**Crystals of space group P3m1 that contain sulfur: density, density of states near the Fermi level and lattice parameter a**

The table lists the density, density of states near the Fermi level and lattice parameter a of 10 crystals of space group P3m1 that contain sulfur, calculated with LDA in SIESTA 5.4.2. Of the quantities in the table, the mean atomic mass alone is fixed by the formula and is not a calculated result. LDA usually gives volumes slightly smaller than measured, and therefore densities that are slightly too high.

| crystal | density (g/cm³) | DOS within 0.2 eV of the Fermi level (states/eV per atom) | mean atomic mass (u) | a (Å) |
|---|---|---|---|---|
| TaReSe2S2 | 8.842 | 0.789 | 98.2 | 3.286 |
| Re2Te2SeS | 9.979 | 0.761 | 123.1 | 3.273 |
| ZrNbTeS3 | 5.482 | 0.723 | 68.0 | 3.412 |
| NbVTeS3 | 5.337 | 0.687 | 61.3 | 3.312 |
| Re2Se3S | 9.755 | 0.685 | 106.9 | 3.154 |
| ZrWTeS3 | 6.933 | 0.619 | 83.1 | 3.293 |
| WPbTe2S2 | 8.635 | 0.545 | 118.4 | 3.241 |
| VSnSe2S2 | 5.277 | 0.435 | 65.3 | 3.548 |
| W2SnS6 | 6.856 | 0.155 | 75.4 | 3.268 |
| Zn4As2S | 4.758 | 0.099 | 63.3 | 4.064 |

The highest density in the table belongs to Re2Te2SeS (9.979 g/cm³), the lowest density to Zn4As2S (4.758 g/cm³). Mean atomic mass and density are positively correlated in this set: crystals whose mean atomic mass is higher mostly have a higher density.

Compared with TaReSe2S2, WPbTe2S2 combines a higher mean atomic mass (118.4 u versus 98.2 u) with a lower density (8.635 g/cm³ versus 8.842 g/cm³), contrary to the tendency stated above. The mean density is 9.525 g/cm³ for the 3 crystals that contain rhenium and 6.183 g/cm³ for all other crystals in the table.